Band gap, density, effective hole mass and volume per atom of crystals that contain cadmium

The table gives calculated values for 8 crystals that contain cadmium. It shows the band gap, density, effective hole mass and volume per atom. We used PBE+D3(BJ) in GPAW for all of them.

<table>
<tr><th>crystal</th><th>structure</th><th>band gap (eV)</th><th>density (g/cm³)</th><th>hole mass (mₑ)</th><th>volume per atom (Å³)</th></tr>
<tr><td>Na2Cd3Se4</td><td>P-43m</td><td>1.022</td><td>4.664</td><td>0.325</td><td>27.7</td></tr>
<tr><td>CdSbS3</td><td>C2/m</td><td>0.726</td><td>4.663</td><td>0.597</td><td>23.5</td></tr>
<tr><td>Cd4SeS3</td><td>P3m1</td><td>0.821</td><td>5.031</td><td>0.321</td><td>25.8</td></tr>
<tr><td>CdPbI4</td><td>P3m1</td><td>1.905</td><td>5.966</td><td>1.011</td><td>38.4</td></tr>
<tr><td>CdSe</td><td>wurtzite</td><td>0.635</td><td>5.594</td><td>0.190</td><td>28.4</td></tr>
<tr><td>Cd3Bi2S2Cl8</td><td>C2/m</td><td>2.711</td><td>4.694</td><td>1.733</td><td>26.0</td></tr>
<tr><td>CdHgCl4</td><td>C2/m</td><td>2.404</td><td>4.952</td><td>1.266</td><td>25.4</td></tr>
<tr><td>CdPbTe2</td><td>R3m</td><td>0.689</td><td>6.437</td><td>0.387</td><td>37.1</td></tr>
</table>

There is a trend in the table. Crystals with a larger volume per atom tend to have a higher density. Compare Na2Cd3Se4 with Cd4SeS3. The volume per atom is larger for Na2Cd3Se4 (27.7 Å³) than for Cd4SeS3 (25.8 Å³). But the density of Na2Cd3Se4 (4.664 g/cm³) is lower than that of Cd4SeS3 (5.031 g/cm³). The density follows from two numbers. These are the mean atomic mass in u and the volume per atom in Å³. Their ratio times 1.6605 gives the density in g/cm³. 3 crystals in the table contain sulfur. Their mean density is 4.796 g/cm³. The other crystals have a mean density of 5.523 g/cm³.